### Crystals that contain magnesium: band gap, effective electron mass and effective hole mass

This table holds calculated values of band gap, effective electron mass and effective hole mass for 6 crystals that contain magnesium. The calculations used PBEsol and were run in FLEUR MaX-R8.1. Structures used here come from earlier relaxations with r2SCAN. The mean atomic mass is not a result of the calculations. It follows directly from the formula.

| crystal | structure | band gap (eV) | mean atomic mass (u) | electron mass (mₑ) | hole mass (mₑ) |
|---|---|---|---|---|---|
| MgTiO3 | R3c | 3.5 | 24.0 | 1.88 | 1.84 |
| Ca2MgO3 | P-3m1 | 3.9 | 25.4 | 0.67 | 0.88 |
| CaMgSe2 | P4/mmm | 1.3 | 55.6 | 0.28 | 0.31 |
| Mg4SeO3 | Pm-3m | 3.2 | 28.0 | 0.26 | 0.62 |
| SrMgS2 | P4/mmm | 1.5 | 44.0 | 0.19 | 0.43 |
| CsMgBi | P4/nmm | 0.4 | 122.1 | 0.07 | 0.41 |

As the mean atomic mass grows, the band gap tends to fall, though not in every case. Ca2MgO3 and MgTiO3 go against this tendency. Ca2MgO3 has the higher mean atomic mass (25.4 u against 24.0 u), yet its band gap, 3.9 eV, is larger than that of MgTiO3, 3.5 eV. The mean band gap is 3.5 eV for the 3 crystals that contain oxygen and 1.1 eV for the remaining ones.